**Point defects in crystals that contain silicon compared by distance to the site's neighbours, maximum atomic spin moment and change in volume per atom**

Below are 9 point defects in crystals that contain silicon with their distance to the site's neighbours, maximum atomic spin moment and change in volume per atom, all computed at the r2SCAN level using VASP 6.6.1.

| crystal | crystal structure | defect | mean distance to neighbours (Å) | max. spin moment of an atom (μB) | change in volume (%) |
|---|---|---|---|---|---|
| TiSiC2 | P3m1 | In-doped, cell of 36 atoms | 2.20 | 0.063 | 1.32 |
| SiO2 | rutile | 6.25% H | 1.84 | 0.206 | 1.91 |
| MgSiAs2 | I-42d | Ge-doped, cell of 32 atoms | 2.53 | 0.275 | 0.47 |
| Sr2SiCN4 | C2/m | Ga-doped, cell of 32 atoms | 1.73 | 0.344 | 0.99 |
| Si5GeN8 | Pm | 6.25% C | 1.84 | 0.399 | 1.35 |
| ZrHfSi2O8 | P-4m2 | 6.25% N | 1.91 | 0.590 | 0.27 |
| SiGe2Sn3N8 | Pm | 16.7% V | 1.87 | 0.954 | -1.94 |
| ZrCuSiP | P4/nmm | Fe-doped, cell of 32 atoms | 2.47 | 2.380 | -0.14 |
| WSi2 | I4/mmm | 5.56% Fe | 2.62 | 3.150 | 0.47 |

- Of all entries, WSi2 with 5.56% Fe has the largest maximum atomic spin moment, at 3.150 μB, and In-doped TiSiC2 the smallest, at 0.063 μB.
- On the whole, entries whose change in volume per atom is larger show a smaller maximum atomic spin moment.
- Compare Si5GeN8 with 6.25% C and Ge-doped MgSiAs2: Si5GeN8 with 6.25% C has the larger change in volume per atom, 1.35 % against 0.47 %, yet its maximum atomic spin moment of 0.399 μB is larger than the 0.275 μB found for Ge-doped MgSiAs2.